## Calculated elastic constant C11, Grüneisen parameter, Poisson's ratio and heat capacity at 300 K of crystals of space group Pm-3m

Calculations with PBEsol in VASP 6.6.1 gave the elastic constant C11, Grüneisen parameter, Poisson's ratio and heat capacity at 300 K of 11 crystals of space group Pm-3m, which are collected in this table.

<table>
<tr><th>crystal</th><th>C11 (GPa)</th><th>Grüneisen parameter at 300 K</th><th>Poisson's ratio</th><th>isobaric heat capacity at 300 K (J/(K·mol of atoms))</th></tr>
<tr><td>Zr3NbC4</td><td>543.3</td><td>1.84</td><td>0.21</td><td>19.1</td></tr>
<tr><td>VO</td><td>622.2</td><td>1.48</td><td>0.26</td><td>19.2</td></tr>
<tr><td>Hf4C3N</td><td>579.4</td><td>1.69</td><td>0.19</td><td>19.2</td></tr>
<tr><td>HfTi3N4</td><td>652.3</td><td>1.83</td><td>0.23</td><td>19.3</td></tr>
<tr><td>ScIn3N4</td><td>300.1</td><td>2.09</td><td>0.25</td><td>21.3</td></tr>
<tr><td>ZnNi3C</td><td>399.6</td><td>1.75</td><td>0.36</td><td>21.8</td></tr>
<tr><td>Sc3GaO</td><td>225.3</td><td>1.56</td><td>0.23</td><td>22.5</td></tr>
<tr><td>Y3TlC</td><td>183.1</td><td>1.25</td><td>0.18</td><td>23.0</td></tr>
<tr><td>Lu3TlC</td><td>211.7</td><td>1.32</td><td>0.17</td><td>23.2</td></tr>
<tr><td>Ca3GeN</td><td>108.3</td><td>1.25</td><td>0.22</td><td>23.5</td></tr>
<tr><td>Sr3BiN</td><td>103.3</td><td>1.37</td><td>0.17</td><td>24.0</td></tr>
</table>

The calculated elastic constant C11 was highest for HfTi3N4 (652.3 GPa) and lowest for Sr3BiN (103.3 GPa). Where the heat capacity at 300 K was higher, the elastic constant C11 was usually lower. One counterexample was HfTi3N4, whose heat capacity at 300 K of 19.3 J/(K·mol of atoms) was higher than that of Zr3NbC4, at 19.1 J/(K·mol of atoms). Its elastic constant C11, 652.3 GPa, was nevertheless higher than the 543.3 GPa found for Zr3NbC4.